Computed band gap, ionisation energy and electron affinity for films that contain carbon

The following table holds 9 films that contain carbon together with their band gap, ionisation energy and electron affinity, all calculated by me with PBEsol in Quantum ESPRESSO 7.5. I did not relax the structures again, as this had been done beforehand with PBE.

| crystal | crystal structure | film | band gap (eV) | ionisation energy (eV) | electron affinity (eV) |
|---|---|---|---|---|---|
| Li3LaSeC(11-20) | P3m1 | 10.1 Å | 0.990 | 3.0 | 1.970 |
| Cs2PdC2(11-20) | P-3m1 | 11.5 Å | 1.162 | 2.3 | 1.101 |
| CaSc2CO2(100) | I4/mmm | 3.9 Å | 0.575 | 2.4 | 1.825 |
| SiC(110) | zinc blende | 20.1 Å, H-capped | 1.431 | 5.0 | 3.610 |
| PbCO3(010) | Pnma | 10.5 Å | 3.370 | 6.8 | 3.390 |
| In2TeC(11-20) | R3m | 8.0 Å | 0.623 | 4.9 | 4.297 |
| CO2(100) | P4_12_12 | 4.1 Å | 4.706 | 8.1 | 3.360 |
| GeSiC2(110) | I-42d | 11.1 Å, H-capped | 1.940 | 4.8 | 2.840 |
| TiSiC2(11-20) | R3m | 9.6 Å | 0.741 | 4.3 | 3.543 |

I find the largest band gap for CO2(100) (4.706 eV) and the smallest for CaSc2CO2(100) (0.575 eV). Crystals with a higher ionisation energy mostly have a larger band gap as well. I note an exception in In2TeC(11-20) and Cs2PdC2(11-20): In2TeC(11-20) has the higher ionisation energy (4.9 eV, against 2.3 eV for Cs2PdC2(11-20)), while its band gap of 0.623 eV is smaller than the 1.162 eV of Cs2PdC2(11-20).